Mean nearest-neighbour distance, minimum optical phonon frequency and maximum zone-centre phonon frequency without LO shift across a set of crystals that contain oxygen

The values in this table were calculated, not taken from elsewhere: mean nearest-neighbour distance, minimum optical phonon frequency and maximum zone-centre phonon frequency without LO shift for 9 crystals that contain oxygen, from vdW-DF-cx runs in SIESTA 5.4.2.

```
crystal,mean nearest-neighbour distance (Å),min. optical phonon at Γ (cm⁻¹),"max. phonon at Γ, no LO shift (cm⁻¹)"
GaCuO2 (R-3m),1.897,106.7,692.8
NbAlO4 (P2_12_12),1.925,141.4,826.1
BiVO4 (Cmmm),1.951,-420.0,707.6
ZnCdSnO4 (Pmma),2.049,-28.1,662.9
SrNbO3 (cubic perovskite),2.182,106.2,627.1
GeSnO2 (P4/nmm),2.184,48.5,521.2
In2O (Pn-3m),2.221,-87.8,295.6
CdSnO2 (P4mm),2.232,112.9,465.6
Ba2Cl2O (Ibam),2.757,70.9,432.8
```

In terms of mean nearest-neighbour distance, Ba2Cl2O was at the top with 2.757 Å and GaCuO2 at the bottom with 1.897 Å. There was a general tendency for a higher maximum zone-centre phonon frequency without LO shift to go with a smaller mean nearest-neighbour distance. NbAlO4 and GaCuO2 did not fit this. The maximum zone-centre phonon frequency without LO shift of NbAlO4 was higher (826.1 cm⁻¹ against 692.8 cm⁻¹), but its mean nearest-neighbour distance was larger, 1.925 Å against 1.897 Å.

Where the phonon table showed a negative frequency, this was the usual way of writing an imaginary frequency, and it showed that the structure was not stable in this form.